This table gives cohesive energies for 12 crystals that contain oxygen. They were computed in VASP 6.6.1 at the RPA@HF level. Structures used here come from an earlier relaxation with AFQMC. No calculation is needed for the mean atomic mass, which follows from the formula.

| crystal | structure | mean atomic mass (u) | cohesive energy (eV/atom) |
|---|---|---|---|
| Li2O | antifluorite | 10.0 | 3.741 |
| BaO | rock salt | 76.7 | 4.725 |
| SiPbO3 | cubic perovskite | 56.7 | 4.779 |
| MgO | zinc blende | 20.2 | 4.781 |
| SrGeO3 | cubic perovskite | 41.6 | 4.836 |
| CaGeO3 | cubic perovskite | 32.1 | 4.854 |
| SrO | rock salt | 51.8 | 4.878 |
| MgO | rock salt | 20.2 | 4.930 |
| CaO | rock salt | 28.0 | 5.199 |
| BeO | rock salt | 12.5 | 5.478 |
| SrSiO3 | cubic perovskite | 32.7 | 5.590 |
| CaSiO3 | cubic perovskite | 23.2 | 5.711 |

Here the cohesive energy shows no consistent relation to the mean atomic mass. Of all entries, CaSiO3 has the highest cohesive energy (5.711 eV/atom) and Li2O the lowest (3.741 eV/atom). The cohesive energy follows no steady trend in the series BeO 5.478 eV/atom, MgO (rock salt) 4.930 eV/atom, CaO 5.199 eV/atom, SrO 4.878 eV/atom, BaO 4.725 eV/atom.